We report the distance to the site's neighbours and change in volume per atom of 8 point defects in crystals that contain antimony, calculated at the PBE level with VASP 6.6.1.

```
crystal     crystal structure                                           defect  mean distance to neighbours (Å)  change in volume (%)
KSb2                     C2/m                                           25% Sr                            3.833                −5.194
K6BiSbS8                   Cm                                         8.33% Sr                            3.616                −1.955
In3Sb2P                  P3m1                       Cd-doped, cell of 24 atoms                            2.746                −0.706
Sb                       R-3m                       Pb-doped, cell of 32 atoms                            3.048                −0.025
AlIn2Sb2As               Imm2  10% Se, −4.5% biaxial strain in the (001) plane                            2.762                 0.529
Li2AgSb                  Cmcm                       Bi-doped, cell of 32 atoms                            3.009                 0.633
Al2GaInSb4              P-4m2                       Ge-doped, cell of 32 atoms                            2.765                 0.808
GaIn5SbP5                P3m1                       Sn-doped, cell of 48 atoms                            2.664                 1.268
```

In broad terms, the change in volume per atom tends to be smaller where the distance to the site's neighbours is larger. Comparing Bi-doped Li2AgSb with Cd-doped In3Sb2P illustrates a departure from the trend. With a distance to the site's neighbours of 3.009 Å against 2.746 Å, Bi-doped Li2AgSb might be expected to follow the pattern, yet its change in volume per atom of 0.633 % is larger than the −0.706 % found for Cd-doped In3Sb2P. Sn-doped GaIn5SbP5 shows the largest change in volume per atom of the set (1.268 %). At the other end lies KSb2 with 25% Sr, with −5.194 %. The mean change in volume per atom is 0.475 % for the 4 crystals that contain indium and −1.635 % for all others.